This report covers 19 films that contain gallium. For each of them I calculated the surface energy, ionisation energy and minimum direct gap with r2SCAN in the unnamed code, and the table gives the values.

| crystal | crystal structure | film | surface energy (J/m²) | ionisation energy (eV) | minimum direct gap (eV) |
|---|---|---|---|---|---|
| Li3AlGa2Se3S3(010) | Cm | 16.5 Å | 0.3 | 5.704 | 1.69 |
| RbGaSbH(11-20) | P3m1 | 8.7 Å | 0.4 | 4.255 | 1.91 |
| GaInSbAs(11-20) | R3m | 6.6 Å | 0.4 | 4.989 | 0.61 |
| GaSb(11-20) | wurtzite | 10.7 Å | 0.5 | 4.906 | 1.29 |
| GaInAs2(11-20) | R3m | 12.5 Å | 0.6 | 5.116 | 1.07 |
| Al2Ga3Sb4As(100) | Imm2 | 8.6 Å | 0.6 | 4.915 | 0.76 |
| GaAlSb2(110) | I-42d | 8.7 Å | 0.6 | 4.934 | 1.42 |
| Ga5Sb3As2(100) | Imm2 | 6.3 Å | 0.6 | 4.996 | 0.62 |
| Ga2InAs2P(11-20) | P3m1 | 6.2 Å | 0.7 | 5.333 | 0.93 |
| GaIn4P5(11-20) | R3m | 6.1 Å | 0.8 | 5.472 | 1.08 |
| Al3Ga3Sb2As4(010) | Cm | 18.8 Å | 0.8 | 4.913 | 1.05 |
| AlGaIn2P4(010) | Cm | 8.0 Å | 0.8 | 5.647 | 1.96 |
| AlGa3P2N2(010) | Cm | 7.0 Å | 0.9 | 5.633 | 2.02 |
| Al4GaAsP4(11-20) | R3m | 7.8 Å | 1.0 | 5.857 | 1.82 |
| AlGaO3(010) | Cc | 11.2 Å | 1.2 | 7.390 | 3.74 |
| NbGaO4(001) | P2/c | 4.9 Å | 1.2 | 7.321 | 3.08 |
| InGaZnO4(11-20) | R3m | 8.4 Å | 1.2 | 6.225 | 2.04 |
| Ga2O3(100) | Pbcn | 11.0 Å | 1.4 | 6.795 | 2.99 |
| Sc2GaN3(100) | Cmc2_1 | 16.1 Å | 1.7 | 3.047 | 1.38 |

The ionisation energy ranges from 3.047 eV for Sc2GaN3(100) to 7.390 eV for AlGaO3(010). On the whole, a larger minimum direct gap is mostly found in the crystals whose ionisation energy is higher.

I note an exception in Ga2InAs2P(11-20) compared with RbGaSbH(11-20): its ionisation energy is higher (5.333 eV versus 4.255 eV), while its minimum direct gap is smaller (0.93 eV versus 1.91 eV). Ga5Sb3As2(100) and Sc2GaN3(100) break the tendency as well. In my results Ga5Sb3As2(100) has the higher ionisation energy, 4.996 eV against 3.047 eV for Sc2GaN3(100), while its minimum direct gap of 0.62 eV is smaller than the 1.38 eV I obtained for Sc2GaN3(100). The mean ionisation energy differs between the two groups, at 6.933 eV for the 4 crystals that contain oxygen and 5.048 eV for all others.